The band gap, density and mean nearest-neighbour distance of 10 crystals that contain lithium were calculated with rev-vdW-DF2, using VASP, and are collected in the table.

```
crystal    structure  band gap (eV)  density (g/cm³)  mean nearest-neighbour distance (Å)
LiTaAuBr6         R3          0.000             5.91                                 2.58
LiIn2Sn      Heusler          0.000             5.87                                 3.20
LiAuWCl6          R3          0.000             4.93                                 2.40
Li2Mn3F8        R-3m          1.935             3.20                                 2.01
LiTaAuI6          R3          0.000             6.35                                 2.75
LiMg2P2       I4/mmm          0.000             1.98                                 2.69
LiAsO2          P4mm          1.326             3.87                                 1.93
LiPO3            R3m          3.077             1.83                                 1.56
LiTaAuCl6         R3          0.000             4.79                                 2.43
NaLi7O4           Cm          4.330             2.06                                 1.97
```

LiTaAuI6 has the highest density in the table (6.35 g/cm³) and LiPO3 the lowest (1.83 g/cm³). The density tends to fall as the band gap rises. LiAsO2 and LiMg2P2 go against this: LiAsO2 has the larger band gap (1.326 eV against 0.000 eV), yet its density is higher (3.87 g/cm³ against 1.98 g/cm³). In the series LiTaAuCl6 4.79 g/cm³, LiTaAuBr6 5.91 g/cm³, LiTaAuI6 6.35 g/cm³, only one element changes, going down a group, and the density rises at each step.